Computed mean nearest-neighbour distance, maximum zone-centre phonon frequency without LO shift, minimum optical phonon frequency and shear modulus of crystals that contain calcium

The table lists the mean nearest-neighbour distance, maximum zone-centre phonon frequency without LO shift, minimum optical phonon frequency and shear modulus of 13 crystals that contain calcium. All values were calculated with SevenNet-0 in SevenNet.

<table>
<tr><th>crystal</th><th>structure</th><th>mean nearest-neighbour distance (Å)</th><th>max. phonon at Γ, no LO shift (cm⁻¹)</th><th>min. optical phonon at Γ (cm⁻¹)</th><th>shear modulus (GPa)</th></tr>
<tr><td>CaNb2O6</td><td>Fm-3m</td><td>2.09</td><td>909.97</td><td>−179.5</td><td>91.56</td></tr>
<tr><td>CaHf2PbO6</td><td>Amm2</td><td>2.13</td><td>758.17</td><td>44.5</td><td>63.01</td></tr>
<tr><td>Ca6ZrO8</td><td>Fm-3m</td><td>2.28</td><td>587.00</td><td>109.2</td><td>58.94</td></tr>
<tr><td>Sr2CaO3</td><td>P-3m1</td><td>2.53</td><td>418.17</td><td>91.5</td><td>53.56</td></tr>
<tr><td>Ca3BPO3</td><td>P6_3/mmc</td><td>1.97</td><td>1227.24</td><td>74.5</td><td>35.86</td></tr>
<tr><td>Ca3ZnS4</td><td>Pm-3m</td><td>2.80</td><td>265.36</td><td>−147.1</td><td>31.84</td></tr>
<tr><td>CaSnS2</td><td>R-3m</td><td>2.89</td><td>261.44</td><td>−58.9</td><td>24.72</td></tr>
<tr><td>Sr2Ca2As2O</td><td>Imm2</td><td>2.67</td><td>342.67</td><td>34.1</td><td>19.06</td></tr>
<tr><td>CaTe3</td><td>P4/mmm</td><td>3.17</td><td>149.84</td><td>−66.2</td><td>14.63</td></tr>
<tr><td>Ba2SrCaCu4Bi4</td><td>C2/m</td><td>2.97</td><td>144.79</td><td>24.0</td><td>14.29</td></tr>
<tr><td>CaIn2SbP</td><td>P6_3mc</td><td>2.83</td><td>204.50</td><td>20.9</td><td>13.81</td></tr>
<tr><td>Ca3In2Sb4</td><td>Pnnm</td><td>2.99</td><td>145.74</td><td>11.8</td><td>8.58</td></tr>
<tr><td>SrCa6Sn</td><td>P4/mmm</td><td>3.59</td><td>161.66</td><td>35.4</td><td>7.00</td></tr>
</table>

The highest shear modulus belongs to CaNb2O6 (91.56 GPa). The lowest shear modulus belongs to SrCa6Sn (7.00 GPa). Sorting by mean nearest-neighbour distance roughly reverses the order by shear modulus. Crystals with a larger mean nearest-neighbour distance mostly have a lower shear modulus. One exception is CaHf2PbO6. It has a larger mean nearest-neighbour distance than Ca3BPO3 (2.13 Å against 1.97 Å), but its shear modulus is higher (63.01 GPa against 35.86 GPa). Likewise, CaTe3 has a larger mean nearest-neighbour distance than CaIn2SbP, 3.17 Å against 2.83 Å, but a higher shear modulus, 14.63 GPa against 13.81 GPa. A negative phonon frequency in this table is an imaginary frequency. It shows that the structure, as given, is not stable.